For 12 crystals that contain strontium, the shear modulus and mean nearest-neighbour distance given here were computed at the PBE level using SIESTA.

```json
[
  {"crystal": "SrC2", "structure": "C2/c", "shear modulus (GPa)": 15.98, "mean nearest-neighbour distance (Å)": 1.78},
  {"crystal": "Sr2MgWO6", "structure": "Fm-3m", "shear modulus (GPa)": 87.50, "mean nearest-neighbour distance (Å)": 2.12},
  {"crystal": "SrHfO3", "structure": "cubic perovskite", "shear modulus (GPa)": 103.66, "mean nearest-neighbour distance (Å)": 2.24},
  {"crystal": "Sr2ZrPbO6", "structure": "Fm-3m", "shear modulus (GPa)": 60.89, "mean nearest-neighbour distance (Å)": 2.26},
  {"crystal": "BaSrCa2F8", "structure": "P2/m", "shear modulus (GPa)": 31.40, "mean nearest-neighbour distance (Å)": 2.42},
  {"crystal": "SrO", "structure": "rock salt", "shear modulus (GPa)": 63.35, "mean nearest-neighbour distance (Å)": 2.59},
  {"crystal": "SrSi2", "structure": "I4_1/amd", "shear modulus (GPa)": 37.84, "mean nearest-neighbour distance (Å)": 2.64},
  {"crystal": "SrCdPCl", "structure": "Pmm2", "shear modulus (GPa)": 15.03, "mean nearest-neighbour distance (Å)": 2.71},
  {"crystal": "SrLi2Ga2", "structure": "I4/mmm", "shear modulus (GPa)": 17.20, "mean nearest-neighbour distance (Å)": 2.74},
  {"crystal": "SrSe", "structure": "rock salt", "shear modulus (GPa)": 27.39, "mean nearest-neighbour distance (Å)": 3.16},
  {"crystal": "SrCa4La3", "structure": "Im-3m", "shear modulus (GPa)": 14.14, "mean nearest-neighbour distance (Å)": 3.74},
  {"crystal": "SrCa2La", "structure": "P4/mmm", "shear modulus (GPa)": 12.02, "mean nearest-neighbour distance (Å)": 3.78}
]
```

The shear moduli range from 12.02 GPa for SrCa2La to 103.66 GPa for SrHfO3. A larger mean nearest-neighbour distance usually goes with a lower shear modulus in this table. A case that does not fit is the comparison of SrO (mean nearest-neighbour distance 2.59 Å, shear modulus 63.35 GPa) with SrC2 (mean nearest-neighbour distance 1.78 Å, shear modulus 15.98 GPa), where the larger mean nearest-neighbour distance is accompanied by a higher shear modulus. The 4 crystals that contain oxygen have a mean shear modulus of 78.85 GPa, compared with 21.38 GPa for the others. SrHfO3 and Sr2ZrPbO6 have nearly the same mean nearest-neighbour distance (2.24 Å and 2.26 Å) but clearly different shear moduli (103.66 GPa and 60.89 GPa).